Calculations with RPBE in SIESTA provided the volume per atom and density of 15 crystals of space group R3m, which are presented in the following table. The mean atomic mass given in the table is not a calculated quantity. It follows directly from the chemical formula.

| crystal | mean atomic mass (u) | volume per atom (Å³) | density (g/cm³) |
|---|---|---|---|
| GaAlN2 | 31 | 11.4 | 4.53 |
| GeSiC2 | 31 | 12.2 | 4.26 |
| ScGaO3 | 33 | 12.3 | 4.39 |
| MgHfZn3O6 | 45 | 12.6 | 5.95 |
| KNbO3 | 36 | 13.9 | 4.32 |
| HfTaC | 124 | 15.4 | 13.36 |
| ZrTaC | 95 | 15.7 | 10.00 |
| Ni3IrSn4 | 105 | 18.1 | 9.66 |
| Ni3PtSn4 | 106 | 18.5 | 9.51 |
| CdPbTeS | 120 | 29.0 | 6.86 |
| Mg4TeSe3 | 58 | 30.2 | 3.17 |
| Al6InSb7 | 81 | 32.0 | 4.18 |
| Ga6InSb7 | 99 | 32.6 | 5.04 |
| InAlSb2 | 96 | 34.4 | 4.65 |
| AlInBi2 | 140 | 38.2 | 6.08 |

Of all entries, HfTaC has the highest density and Mg4TeSe3 the lowest density, at 13.36 g/cm³ and 3.17 g/cm³ respectively. Crystals with a higher mean atomic mass tend to have a higher density as well, although the trend is not without exceptions. An exception is Mg4TeSe3. Its mean atomic mass (58 u) is higher than that of GaAlN2 (31 u), yet its density, 3.17 g/cm³, is lower than the 4.53 g/cm³ of GaAlN2. Of the two, Mg4TeSe3 is less dense even though its atoms are heavier. The reason is the volume per atom, 30.2 Å³ for Mg4TeSe3 and 11.4 Å³ for GaAlN2. Averaged over the 3 crystals that contain carbon, the density is 9.21 g/cm³. The remaining crystals average 5.70 g/cm³.

With RPBE, volumes are usually somewhat larger than measured, which makes the densities slightly too low.